**Calculated minimum direct gaps for crystals of two elements**

Calculated values of minimum direct gaps for 13 crystals of two elements follow. Method: r2SCAN+rVV10, program: VASP. Geometry relaxation was done separately, with rVV10. The column of mean atomic mass was taken from the formulas, not computed.

| crystal | structure | minimum direct gap (eV) | mean atomic mass (u) |
|---|---|---|---|
| WSe2 | P6_3/mmc | 1.51 | 113.9 |
| SnSe2 | CdI2 type | 0.78 | 92.2 |
| MgCl2 | P4/mmm | 3.72 | 31.7 |
| SiC | P6_3mc | 3.52 | 20.0 |
| SiC | zinc blende | 5.00 | 20.0 |
| WO2 | P6_3/mmc | 1.60 | 71.9 |
| GeSe | Pnma | 1.19 | 75.8 |
| WTe2 | P6_3/mmc | 0.99 | 146.3 |
| SnS | Pnma | 1.33 | 75.4 |
| GeSe | rock salt | 0.17 | 75.8 |
| WS2 | P6_3/mmc | 1.79 | 82.7 |
| HfSe2 | CdI2 type | 1.72 | 112.1 |
| GaN | P6_3/mmc | 1.83 | 41.9 |

- A larger minimum direct gap tends to go with a lower mean atomic mass in this set.
- The trend breaks for WSe2 and GeSe (rock salt). Although the minimum direct gap of WSe2 is larger, at 1.51 eV against 0.17 eV, its mean atomic mass of 113.9 u is higher than the 75.8 u of GeSe (rock salt).
- Of all entries, SiC (zinc blende) reaches the largest minimum direct gap (5.00 eV), while GeSe (rock salt) has the smallest (0.17 eV).
- The series WO2 1.60 eV, WS2 1.79 eV, WSe2 1.51 eV, WTe2 0.99 eV shows the minimum direct gap going up and down along the group.
- Averaged over the 5 crystals that contain selenium, the minimum direct gap is 1.07 eV. The remaining entries average 2.47 eV.